Using the unnamed code with PBE, the lattice parameter b, lattice parameter a and band gap were calculated for 6 crystals of space group P1 that contain carbon, and the results are gathered in the table.

```
crystal	b (Å)	a (Å)	band gap (eV)
Si14Ge4SnC	6.671	6.665	0.356
ZrHfCN	6.391	6.381	0.000
Si2GeSn3C4	6.001	5.015	0.610
Ta5NbCN2	5.340	4.951	0.000
Ta5NbC2N	5.380	4.945	0.000
Si3GeSn2C4	5.871	4.891	0.816
```

The lattice parameter b and the lattice parameter a tend to rise together, with a larger lattice parameter b generally accompanied by a larger lattice parameter a. Si3GeSn2C4 does not fit this tendency: its lattice parameter b is larger than that of Ta5NbCN2 (5.871 Å against 5.340 Å), yet its lattice parameter a is smaller (4.891 Å against 4.951 Å). Splitting the table helps here: the 3 crystals that contain germanium average 6.181 Å in lattice parameter b, the remaining ones 5.704 Å.